We look at the Drude plasma energy, density of states near the Fermi level and formation energy of 12 crystals of space group R-3m. The numbers are calculated, not measured. The method is PBE, and the program is VASP. The mean atomic mass is not a calculated result. It follows directly from the formula.

| crystal | Drude plasma energy (eV) | DOS within 0.2 eV of the Fermi level (states/eV per atom) | mean atomic mass (u) | formation energy (eV/atom) |
|---|---|---|---|---|
| Ca2N | 2.648 | 0.3 | 31.39 | −0.7609 |
| TiTaGe2 | 4.129 | 0.6 | 93.52 | −0.2110 |
| TiNbAl2 | 4.102 | 0.9 | 48.68 | −0.1458 |
| Ti2CN | 6.132 | 0.3 | 30.44 | −1.3477 |
| Al3Cu | 9.645 | 0.4 | 36.12 | −0.0627 |
| CoNi2Pt | 6.419 | 1.2 | 92.85 | 0.0110 |
| RuMo | 8.482 | 1.1 | 98.51 | 0.1299 |
| AgBi2 | 7.824 | 0.5 | 175.28 | 0.1315 |
| TaNbB2 | 4.197 | 0.2 | 73.87 | −0.6392 |
| Co3Rh | 6.467 | 1.2 | 69.93 | 0.0714 |
| Co2RhIr | 7.089 | 1.5 | 103.25 | 0.0607 |
| FeNi2Pt | 6.188 | 1.1 | 92.08 | −0.0269 |

Crystals with a higher Drude plasma energy mostly have a higher formation energy as well. This is a tendency, not a strict rule. Al3Cu and Co3Rh do not fit the tendency. Al3Cu has a higher Drude plasma energy (9.645 eV, against 6.467 eV for Co3Rh). Its formation energy is lower all the same (−0.0627 eV/atom, against 0.0714 eV/atom). The Drude plasma energy is highest for Al3Cu (9.645 eV). It is lowest for Ca2N (2.648 eV).